Computed elastic constant C33 and band gap of crystals that contain rubidium

The table lists 7 crystals that contain rubidium with their elastic constant C33 and band gap. All values were calculated with PBE in the unnamed plane-wave code.

```
crystal      structure  C33 (GPa)  band gap (eV)
RbKCd2O3          R-3m      18.64           0.00
RbKCu2O3          R-3m      21.11           0.00
Cs4RbCa2As3     I4/mmm      30.62           0.25
RbKBr2          P4/mmm      36.10           3.89
Rb2ClF          P4/mbm      45.99           4.39
RbNiCl3       P6_3/mmc      49.76           1.17
RbCa2AsSe        I-4m2      49.77           0.33
```

Crystals with a larger band gap tend to have a higher elastic constant C33 as well. The rule is not strict. RbKBr2 is an exception. Its band gap is larger than that of RbCa2AsSe (3.89 eV against 0.33 eV). Yet its elastic constant C33, 36.10 GPa, is lower than that of RbCa2AsSe, 49.77 GPa. At the top of the range lies RbCa2AsSe, with an elastic constant C33 of 49.77 GPa. At the bottom lies RbKCd2O3, with 18.64 GPa.

Band gaps from PBE are, as a rule, smaller than those measured.